## Comparing minimum direct gap, density and isotopically pure lattice thermal conductivity at 300 K across crystals of two elements

All of the numbers in the following table come from calculations with r2SCAN, run in VASP 6.6.1. They give the minimum direct gap, density and isotopically pure lattice thermal conductivity at 300 K of 6 crystals of two elements.

```
crystal	minimum direct gap (eV)	density (g/cm³)	lattice thermal conductivity at 300 K, single isotopes (W/(m K))
LiO (Pnma)	3.531	2.4	7.54
MgTe (P4_2/mnm)	3.080	3.6	6.08
ZnO (rock salt)	2.932	6.9	11.99
TeO3 (R-3c)	1.966	6.3	62.24
Na2O (rutile)	1.565	2.1	7.76
Si7C (I-42m)	0.588	2.5	102.43
```

As a rule of thumb for this table, a larger minimum direct gap mostly comes with a lower isotopically pure lattice thermal conductivity at 300 K, even if not every pair of crystals follows it. We should not expect the rule to hold for every pair. For LiO and MgTe, the minimum direct gap values are 3.531 eV and 3.080 eV, so LiO has the larger one, but the isotopically pure lattice thermal conductivity at 300 K values are 7.54 W/(m K) and 6.08 W/(m K), and the isotopically pure lattice thermal conductivity at 300 K of LiO is higher. If we sort the table by minimum direct gap, LiO comes out on top with 3.531 eV, and Si7C sits at the bottom with 0.588 eV.